## Calculated formation energy, shear modulus, longitudinal speed of sound and Poisson's ratio of crystals that contain vanadium

Take 12 crystals that contain vanadium. Their formation energy, shear modulus, longitudinal speed of sound and Poisson's ratio, as listed below, were obtained from PET-OMAD-S calculations in UPET.

| crystal | structure | formation energy (eV/atom) | shear modulus (GPa) | longitudinal speed of sound (km/s) | Poisson's ratio |
|---|---|---|---|---|---|
| Ti5V2C2N5 | R3m | -1.50 | 167.1 | 9.41 | 0.247 |
| TaNbV4N6 | Amm2 | -1.28 | 187.8 | 8.11 | 0.251 |
| Ti3VWC5 | R3m | -0.67 | 159.9 | 8.07 | 0.257 |
| ZrVN2 | R-3m | -1.49 | 130.9 | 7.97 | 0.292 |
| Ti4Ta3VC8 | C2/m | -0.84 | 164.7 | 7.34 | 0.243 |
| V10SiPbB4 | I422 | -0.48 | 133.9 | 7.31 | 0.221 |
| ZrTaVSi6 | P2 | -0.56 | 110.0 | 6.92 | 0.215 |
| ZrTi2VSi4 | Pmmm | -0.52 | 50.5 | 6.38 | 0.334 |
| V2RuW | Heusler | -0.21 | 118.5 | 5.87 | 0.294 |
| VZn3 | Cu3Au type | -0.07 | 68.5 | 5.38 | 0.279 |
| YNb2V4Sn6 | C222 | -0.30 | 77.5 | 5.32 | 0.240 |
| TiVRe | Imma | -0.24 | 58.9 | 5.13 | 0.364 |

VZn3 has the highest formation energy here, -0.07 eV/atom. Ti5V2C2N5 has the lowest, -1.50 eV/atom. Put the longitudinal speed of sound next to the formation energy. Where the longitudinal speed of sound is higher, the formation energy is mostly lower. V2RuW and YNb2V4Sn6 break the pattern. The longitudinal speed of sound of V2RuW is higher: 5.87 km/s against 5.32 km/s. But its formation energy is higher: -0.21 eV/atom against -0.30 eV/atom. VZn3 and TiVRe are another case. Compare the longitudinal speed of sound first: 5.38 km/s for VZn3 and 5.13 km/s for TiVRe. So VZn3 has the higher longitudinal speed of sound. Now the formation energy: -0.07 eV/atom for VZn3 and -0.24 eV/atom for TiVRe. So the formation energy of VZn3 is higher, which goes against the tendency. Compare TaNbV4N6 and Ti3VWC5. Their longitudinal speed of sound is nearly the same, 8.11 km/s and 8.07 km/s. Their formation energy is clearly different, -1.28 eV/atom and -0.67 eV/atom. Now split the table. 3 crystals contain nitrogen. Their mean formation energy is -1.42 eV/atom. The others average -0.43 eV/atom.

A word of caution. Some of these crystals exist only on paper. Calculations of this kind cannot tell whether they can be made.